# The formation energy, lattice parameter a and band gap of crystals of space group I4/m

The entries of the following table give the formation energy, lattice parameter a and band gap of 7 crystals of space group I4/m, as computed with r2SCAN+D3(BJ)-ATM in the unnamed code.

```json
[
  {"crystal": "YSc4N5", "formation energy (eV/atom)": -2.1665, "a (Å)": 7.2250, "band gap (eV)": 0.41},
  {"crystal": "NbCl5", "formation energy (eV/atom)": -1.4539, "a (Å)": 8.0009, "band gap (eV)": 1.97},
  {"crystal": "Sc5As4Se", "formation energy (eV/atom)": -1.7328, "a (Å)": 8.6129, "band gap (eV)": 0.00},
  {"crystal": "Mg4VO5", "formation energy (eV/atom)": -2.8467, "a (Å)": 6.6616, "band gap (eV)": 1.56},
  {"crystal": "Sc4InN5", "formation energy (eV/atom)": -1.7795, "a (Å)": 7.1522, "band gap (eV)": 1.32},
  {"crystal": "V5S4", "formation energy (eV/atom)": -1.1259, "a (Å)": 8.8908, "band gap (eV)": 0.00},
  {"crystal": "Sr2ZrTiO6", "formation energy (eV/atom)": -3.5565, "a (Å)": 5.6285, "band gap (eV)": 3.13}
]
```

In these crystals, a higher formation energy generally goes along with a larger lattice parameter a. A counterexample is provided by NbCl5, whose formation energy of -1.4539 eV/atom is higher than the -1.7328 eV/atom of Sc5As4Se, while its lattice parameter a of 8.0009 Å is smaller than that of Sc5As4Se, which is 8.6129 Å. The two ends of the range in lattice parameter a are marked by V5S4, with 8.8908 Å, and by Sr2ZrTiO6, with 5.6285 Å.